The table below lists the volume per atom and density of 12 crystals of three elements, as calculated with SevenNet-l3i5 in SevenNet.

| crystal | structure | volume per atom (Å³) | density (g/cm³) |
|---|---|---|---|
| Si3GeO8 | P3m1 | 18.19 | 2.17 |
| SrCa2As2 | P-3m1 | 31.17 | 3.38 |
| ZrZnO3 | R3c | 12.19 | 5.58 |
| Zr3SiO8 | Pmmm | 10.51 | 5.66 |
| NdAlGe | I4_1md | 22.47 | 6.01 |
| Zr6FeTe2 | P-62m | 21.41 | 7.40 |
| InRuSn4 | I4/mcm | 23.78 | 8.04 |
| WSiC2 | P6_3mc | 11.45 | 8.55 |
| CoNiCu | Imm2 | 10.94 | 9.17 |
| TiNi2W | P4/mmm | 13.40 | 10.81 |
| Ga2Cd3Pt3 | Pmm2 | 18.85 | 11.69 |
| FeNiPt2 | Pmmm | 13.63 | 15.38 |

The volume per atom and the density of these crystals do not appear to be related in any clear way. The density of a crystal is its mean atomic mass divided by its volume per atom. With the mass in u and the volume in Å³, multiplying by 1.6605 gives the density in g/cm³. No crystal in the table exceeds SrCa2As2 in volume per atom, which reaches 31.17 Å³ there, and none falls below Zr3SiO8, at 10.51 Å³. If we separate the 3 crystals that contain nickel from the rest, we find a mean volume per atom of 12.66 Å³ for them and of 18.89 Å³ for the others.